### Computed mean nearest-neighbour distance and work function for films with (0001) faces

This table gives calculated mean nearest-neighbour distance and work function for 13 films with (0001) faces. The calculations used PBEsol and were run in GPAW.

```
crystal           crystal structure                     film  mean nearest-neighbour distance (Å)  work function (eV)
TaSi2(0001)                       –   9 Å, Si at the surface                                 2.58                 4.3
CrSi2(0001)                  P6_222                   10.5 Å                                 2.39                 4.3
Zn(0001)                        hcp                   16.8 Å                                 2.61                 4.4
In2Ag(0001)                       –   7 Å, In at the surface                                 2.85                 3.8
Mn3Ge(0001)                P6_3/mmc                    8.2 Å                                 2.41                 4.7
TaSiAs(0001)                      –   9 Å, As at the surface                                 2.59                 4.5
Te(0001)                     P3_121                    8.0 Å                                 2.95                 5.0
RbMo3Te3(0001)               P6_3/m                   11.4 Å                                 2.81                 4.3
Ti(0001)                          –   9 Å, Ti at the surface                                 2.71                 4.6
TaWGe4(0001)                      –    9 Å, W at the surface                                 2.58                 4.6
Ta3Re2Mo10(0001)                  –  14 Å, Re at the surface                                 2.61                 4.6
Cu6IrSn(0001)                     –   8 Å, Ir at the surface                                 2.56                 5.0
Au(0001)                   P6_3/mmc                    7.2 Å                                 2.89                 5.4
```

The largest work function belongs to Au(0001) (5.4 eV), the smallest to In2Ag(0001) (3.8 eV). The mean nearest-neighbour distance and the work function of these crystals show no evident connection.